### Crystals of four elements: effective electron mass and effective hole mass

The workflow computed effective electron mass and effective hole mass for 9 crystals of four elements. It used PBE as the method and CP2K 2026.2 as the program. The results are collected in the following table. The structures used here come from a prior relaxation with PBEsol. Unlike the other values, the mean atomic mass requires no calculation. The formula determines it.

```
crystal,electron mass (mₑ),hole mass (mₑ),mean atomic mass (u)
Sr2NbInS6 (Pmm2),0.7,0.7,58
Al2GaInS6 (R3),0.1,0.6,43
ZrTiPb2O6 (P4mm),0.8,0.5,65
ScAlBi2O6 (I4/m),0.3,1.0,59
HfSnPb3O7 (I4mm),0.5,1.0,86
SiGe2PbO8 (Cmmm),0.2,1.6,42
Sn2Pb4Bi2O13 (Imm2),0.4,1.6,81
HfTiPb2O6 (R3m),1.2,0.6,74
Ga3InB2P6 (P-4m2),0.3,0.2,44
```

The effective electron mass ranges from 0.1 mₑ for Al2GaInS6 to 1.2 mₑ for HfTiPb2O6. In this table, a higher mean atomic mass tends to go with a larger effective electron mass. The tendency has exceptions. HfSnPb3O7 and ZrTiPb2O6 are an example of an exception. Although the mean atomic mass of HfSnPb3O7 is higher, at 86 u against 65 u, its effective electron mass is smaller, at 0.5 mₑ against 0.8 mₑ.